Calculated volume per atom, shear modulus, band gap and bulk modulus for 6 crystals that contain tellurium. Method: PBE. Code: VASP.

```
crystal                volume per atom (Å³)  shear modulus (GPa)  band gap (eV)  bulk modulus (GPa)
Be2TeS (P-4m2)                        18.40                   50            1.6                70.3
Mg2HgTe2Se (I-4m2)                    32.49                   14            0.7                37.2
TiOsTe (half-Heusler)                 19.57                   60            0.4               159.7
InTe (Pnnm)                           33.63                   12            0.3                17.5
CdPb2Te3 (P-3m1)                      33.09                   16            0.2                41.2
YTe (zinc blende)                     40.44                    2            0.0                40.1
```

The band gap of Be2TeS is the largest here, 1.6 eV. That of YTe is the smallest, 0.0 eV. Trend: larger band gap, smaller volume per atom. It holds for most rows, not all. One case that does not fit: Mg2HgTe2Se against TiOsTe. The band gap of Mg2HgTe2Se is larger (0.7 eV against 0.4 eV). Its volume per atom is larger (32.49 Å³ against 19.57 Å³).